**Films that contain indium: calculated ionisation energy and minimum direct gap**

The values below are ionisation energy and minimum direct gap of 10 films that contain indium, computed with PBE as implemented in VASP 6.6.1.

| crystal | crystal structure | film | ionisation energy (eV) | minimum direct gap (eV) |
|---|---|---|---|---|
| Ga4InAs2P3(11-20) | R3m | 8.0 Å | 5.2 | 1.38 |
| GaInSe3(11-20) | R3c | 10.2 Å | 5.9 | 0.58 |
| Al2InN3(11-20) | P3m1 | 4.9 Å | 5.0 | 0.78 |
| In4SeS5(100) | C2 | 19.5 Å | 6.0 | 0.45 |
| Al2GaIn2As5(010) | Cm | 4.2 Å | 5.3 | 1.77 |
| Y3In2N5(11-20) | R-3m | 3.4 Å | 3.6 | 0.75 |
| Ga3In2P5(010) | Cm | 6.0 Å | 5.3 | 0.95 |
| GaInBAs3(11-20) | P3m1 | 5.9 Å | 4.8 | 0.33 |
| InP(110) | – | 13 Å, P at the surface | 5.2 | 1.00 |
| GaInO3(001) | C2/m | 11.9 Å | 6.5 | 0.51 |

The highest ionisation energy in the table belongs to GaInO3(001) (6.5 eV), the lowest to Y3In2N5(11-20) (3.6 eV). In this table, minimum direct gap and ionisation energy show no clear relation.